### Mean nearest-neighbour distance and lattice parameter c of crystals of space group Pmmm that contain germanium from calculation

We calculate the mean nearest-neighbour distance and lattice parameter c of 6 crystals of space group Pmmm that contain germanium with LAK, using VASP, and collect the results in the table below. Note the difference in origin: the calculations give the other values, while the formula gives the mean atomic mass.

```
crystal   mean nearest-neighbour distance (Å)   c (Å)  mean atomic mass (u)
Zr3GeO8                                2.0375  6.8521                  39.5
Ti2SiGe                                2.6477  4.4451                  49.1
ZrTiSiGe                               2.7300  4.6922                  60.0
Zr2SiGe                                2.7632  5.0824                  70.8
Hf2SiGe                                2.7292  5.0029                 114.4
Ta2SiGe                                2.6303  4.8026                 115.7
```

If you sort by mean nearest-neighbour distance, the lattice parameters c come out with no clear pattern.